## Computed mean nearest-neighbour distance and ionisation energy of sheets that contain oxygen

For 8 sheets that contain oxygen, mean nearest-neighbour distance and ionisation energy were calculated with PBE+D3(BJ) in the unnamed code. The table sums up what came out.

```
crystal          form  mean nearest-neighbour distance (Å)  ionisation energy (eV)
PbO          4 layers                                2.256                    4.67
MgSn2O3  single layer                                2.117                    4.77
NbI2O        2 layers                                2.344                    5.21
As2O3    single layer                                1.811                    6.06
WMoO4        2 layers                                2.030                    6.32
NiO2         3 layers                                1.878                    7.92
V2O5         2 layers                                1.698                    8.74
Nb2O5        2 layers                                1.841                    9.26
```

In most cases a higher ionisation energy goes along with a smaller mean nearest-neighbour distance. Compare NiO2 with As2O3: NiO2 has the higher ionisation energy, 7.92 eV against 6.06 eV, and still its mean nearest-neighbour distance is larger, 1.878 Å against 1.811 Å. For ionisation energy, the range runs from 4.67 eV for PbO up to 9.26 eV for Nb2O5.